Here are the basal-plane Drude plasma energy and Poisson's ratio I got for 10 crystals of space group R3m. All values were calculated in the unnamed code with PBEsol.

```
crystal   basal-plane Drude plasma energy (eV)  Poisson's ratio
TaMoCN                                    6.67           0.3996
TiVC                                      4.16           0.3827
NbWC                                      5.99           0.3635
TiMoN                                     4.33           0.3844
TaMoN                                     4.84           0.3730
WGeC2                                     4.07           0.3047
TiNbMoC2                                  4.12           0.2614
ZrTiVC2                                   3.82           0.3121
TiNbN2                                    4.93           0.3703
MoSiC2                                    3.46           0.3068
```

The Poisson's ratio ranged from 0.2614 for TiNbMoC2 up to 0.3996 for TaMoCN. Crystals with a higher Poisson's ratio mostly had a higher basal-plane Drude plasma energy as well. TiVC and NbWC did not fit this. The Poisson's ratio of TiVC was higher (0.3827 against 0.3635), but its basal-plane Drude plasma energy was lower, 4.16 eV against 5.99 eV. I found a further exception in TiMoN compared with TiNbN2. The Poisson's ratio of TiMoN was higher (0.3844 vs. 0.3703), but the basal-plane Drude plasma energy of TiMoN was lower (4.33 eV vs. 4.93 eV). For the 4 crystals that contain nitrogen, the Poisson's ratio averaged 0.3818, compared with 0.3219 for the remaining ones.